### Crystals of three elements: effective electron mass and minimum direct gap

For 9 crystals of three elements, the effective electron mass and minimum direct gap were computed at the SCAN level with VASP. The table gives the results. The crystal structures had been relaxed with r2SCAN before these calculations.

| crystal | structure | electron mass (mₑ) | minimum direct gap (eV) |
|---|---|---|---|
| Zn2TeSe | Pm | 0.11 | 1.3 |
| CdSnO3 | Cm | 0.16 | 0.6 |
| GaInO3 | R-3c | 0.20 | 2.1 |
| ZrGeO4 | P-4m2 | 0.29 | 1.6 |
| SiGeO4 | Pmma | 0.53 | 4.7 |
| Hf3SnO8 | Amm2 | 0.54 | 3.6 |
| Si3GeO8 | P312 | 0.68 | 5.3 |
| ZrHf3O8 | P-4m2 | 1.02 | 4.9 |
| TiSiO4 | P-3m1 | 1.28 | 3.7 |

In most pairs of crystals, the one with the larger effective electron mass also has the larger minimum direct gap. An exception appears between TiSiO4 (effective electron mass 1.28 mₑ, minimum direct gap 3.7 eV) and Si3GeO8 (effective electron mass 0.68 mₑ, minimum direct gap 5.3 eV). The effective electron mass is larger for TiSiO4, but its minimum direct gap is smaller. Among the 3 crystals that contain silicon, the effective electron mass averages 0.83 mₑ. Outside this group the average is 0.39 mₑ. No crystal in the table exceeds the effective electron mass of TiSiO4, and none falls below that of Zn2TeSe.